Values of volume per atom, density and formation energy calculated for crystals that contain indium

The table lists the volume per atom, density and formation energy of 10 crystals that contain indium, calculated with HSE06 in VASP 6.6.1.

| crystal | volume per atom (Å³) | density (g/cm³) | formation energy (eV/atom) |
|---|---|---|---|
| AlInTe2 (I4/mcm) | 30.92 | 5.330 | -0.48 |
| V2GaInO8 (P2) | 10.31 | 5.564 | -2.10 |
| GaInAs2 (P3m1) | 25.73 | 5.395 | -0.38 |
| TaNbIn2O8 (P2) | 12.06 | 7.245 | -2.44 |
| In4GeP2Te (I-42m) | 28.97 | 5.170 | -0.24 |
| InAuTe2 (I-42d) | 33.17 | 7.096 | -0.33 |
| KInO2 (R-3m) | 16.89 | 4.570 | -1.34 |
| Sc2GaInN4 (P2/m) | 11.19 | 6.130 | -0.97 |
| MgIn2SnAs4 (Aem2) | 27.97 | 4.989 | -0.38 |
| Al3InO4 (Amm2) | 13.97 | 3.859 | -2.22 |

Knowing the density of a crystal in this set says little about its volume per atom. The relation used throughout is density = mean atomic mass / volume per atom, with mass in u and volume in Å³, and a factor of 1.6605 to obtain g/cm³. TaNbIn2O8 has the highest density in the table, at 7.245 g/cm³, and Al3InO4 the lowest, at 3.859 g/cm³.